### Comparing crystals that contain lithium by mean nearest-neighbour distance, formation energy and density

Using PW91 in SIESTA, we calculated the mean nearest-neighbour distance, formation energy and density of 18 crystals that contain lithium, and the results are collected in the table below. The mean atomic mass in the table is not a calculated result, but follows directly from each formula.

```
crystal             mean nearest-neighbour distance (Å)  formation energy (eV/atom)  density (g/cm³)  mean atomic mass (u)
Li18Si5Ge3 (P3m1)                                  2.57                     -0.3101              2.0                    19
Li18Si3Ge5 (P3m1)                                  2.58                     -0.3380              2.3                    22
Na3LiBr4 (P-43m)                                   2.71                     -1.6856              2.4                    49
Li9Ge4 (P6_3/mmc)                                  2.61                     -0.3830              2.8                    27
Li4AgCl5 (Immm)                                    2.57                     -1.7939              2.8                    31
Li2MgSb (P6_3/mmc)                                 2.80                     -0.3512              2.9                    40
Li4SiGeO6 (Cm)                                     1.78                     -2.2292              2.9                    19
Li2Sb2SeS3 (Pm)                                    2.60                     -0.6946              3.9                    54
LiNbO3 (R3c)                                       1.94                     -2.6801              4.5                    30
Li2Sb2Se3S (Pm)                                    2.67                     -0.6625              4.5                    66
Li12AgHg3 (Pm-3m)                                  2.78                     -0.3300              5.0                    50
LiTaO3 (Cmcm)                                      1.92                     -2.6652              5.4                    47
LiCr4BiO8 (I-4m2)                                  2.04                     -2.0089              5.6                    39
LiAg (NiAs type)                                   2.79                     -0.1842              5.7                    57
Li2TaNbO6 (R-3)                                    2.00                     -2.7385              5.8                    38
Li3LaAg4 (Im-3m)                                   2.98                     -0.0684              6.0                    74
LiTaO3 (R3c)                                       1.96                     -2.9044              7.2                    47
LiMgAuSn (F-43m)                                   2.91                     -0.4137              7.6                    87
```

A higher formation energy tends to go with a larger mean nearest-neighbour distance in this table. The comparison of Li18Si5Ge3 with Na3LiBr4 goes against the trend. With -0.3101 eV/atom to -1.6856 eV/atom, Li18Si5Ge3 has the higher formation energy, but with 2.57 Å to 2.71 Å, its mean nearest-neighbour distance is the smaller of the two. Of all the crystals here, Li3LaAg4 has the largest mean nearest-neighbour distance, at 2.98 Å, and Li4SiGeO6 the smallest mean nearest-neighbour distance, at 1.78 Å.

Volumes calculated with PW91 tend to be a little larger than measured values, which makes the densities a little too low. These results do not reveal whether each crystal can be produced in practice. A few of them exist only on paper.